# Results for crystals that contain tin: elastic constant C12, Young's modulus and elastic constant C11

The table gives elastic constant C12, Young's modulus and elastic constant C11 of 20 crystals that contain tin. These are calculated values, obtained with PBEsol in the unnamed code.

```
crystal        structure  C12 (GPa)  Young's modulus (GPa)  C11 (GPa)
InAuSn      half-Heusler      62.98                     47        100
ZrSn3S8             R-3m      22.66                     61         78
CaSnO2              P4mm      73.50                     32         76
InPd6Sn            Fm-3m     156.98                    145        215
GeSnO4           P-42_1m     162.19                    269        253
ZnSnSe2             R-3m      52.87                     62         92
BaSnO2              P4mm      84.11                     70        104
BaCuSn3             I4mm      52.36                     67         80
InNiSn      half-Heusler      61.46                    114        159
Ni3Sn2P2            R-3m      95.43                    112        168
Pd5Sn                R32     167.06                    142        271
Ni2CuSn3            R-3c     101.01                    129        163
Si7SnC8             P3m1     106.65                    386        447
Hf2SnPbO6         P4/mmm      91.26                    222        348
SiSn           NiAs type      50.18                     67         87
Si3Ge2Sn3            R3m      40.55                     93        114
ZrHfSn             P-62m      86.61                    146        201
MgZnGeSnO6            R3     137.67                    171        309
SnSb2O6               R3      54.83                     50         73
Ge7Sn               P3m1      39.55                     97        116
```

In most cases, a higher Young's modulus goes with a higher elastic constant C11. BaCuSn3 and InAuSn do not fit. With 67 GPa against 47 GPa, BaCuSn3 has the higher Young's modulus. Its elastic constant C11, 80 GPa, is nonetheless lower than that of InAuSn, 100 GPa. The Young's modulus ranges from 32 GPa for CaSnO2 to 386 GPa for Si7SnC8.